### Volume per atom and maximum atomic spin moment across crystals of three elements

What follows is a table of 10 crystals of three elements, each given with its volume per atom and maximum atomic spin moment. None of these figures was measured: they come from calculations with PBE, carried out in VASP.

\begin{tabular}{lrrr}
\hline
crystal & structure & volume per atom (Å³) & max. spin moment of an atom (μB) \\
\hline
Ni7Au6Ge2 & Fd-3m & 14.6 & 0.0 \\
Y3Co2Ge2 & Pbcm & 19.5 & 0.0 \\
YFeB4 & Pbam & 9.4 & 0.0 \\
Al7Ga6Co13 & R-3 & 12.2 & 0.7 \\
Hf9Mn8Ni3 & I4/m & 15.4 & 1.1 \\
Zr2TiAl & Heusler & 20.0 & 1.2 \\
Hf3CoAu5 & R-3 & 18.2 & 1.5 \\
Fe5Si2B & I4/mcm & 10.4 & 1.9 \\
Cr6As3P & Cmc2\_1 & 14.1 & 2.5 \\
NaCoF3 & Cmcm & 11.8 & 2.7 \\
\hline
\end{tabular}

Within this set, maximum atomic spin moment and volume per atom vary without an evident link.